Using PBE in SIESTA 5.4.2, I worked out the work function and density of states near the Fermi level for 14 films with (111) faces, and these calculated values make up the table below.

```
crystal         crystal structure                     film  work function (eV)  DOS within 0.2 eV of the Fermi level (states/eV per atom)
Ti2Ni(111)           antifluorite                    6.8 Å                2.33                                                        2.0
La3In(111)             Cu3Au type                    5.9 Å                2.44                                                        1.3
LuH2(111)                       –   14 Å, H at the surface                2.76                                                        0.2
Mg4Hg2Sn3(111)                  –  12 Å, Hg at the surface                3.77                                                        0.1
In2Pt(111)           antifluorite                   18.7 Å                3.87                                                        0.5
Ti(111)                       fcc                   19.0 Å                3.87                                                        1.8
Ir4Ru2P3(111)                   –  10 Å, Ru at the surface                4.20                                                        0.8
Ir2P(111)                       –  10 Å, Ir at the surface                4.33                                                        0.4
Fe3Ni(111)             Cu3Au type                    8.3 Å                4.60                                                        1.2
Ni2PtSi3(111)                   –  13 Å, Pt at the surface                4.72                                                        0.4
Ni(111)                       fcc                   12.2 Å                4.77                                                        1.8
FeNi6Pt(111)                    –   8 Å, Fe at the surface                4.84                                                        1.4
CoSi2(111)               fluorite                   18.6 Å                5.01                                                        0.5
CoPd(111)                       –   8 Å, Pd at the surface                5.03                                                        0.9
```

The density of states near the Fermi level and the work function do not appear to be related in any obvious way here. The density of states near the Fermi level is highest for Ti2Ni(111), at 2.0 states/eV per atom, and lowest for Mg4Hg2Sn3(111), at 0.1 states/eV per atom.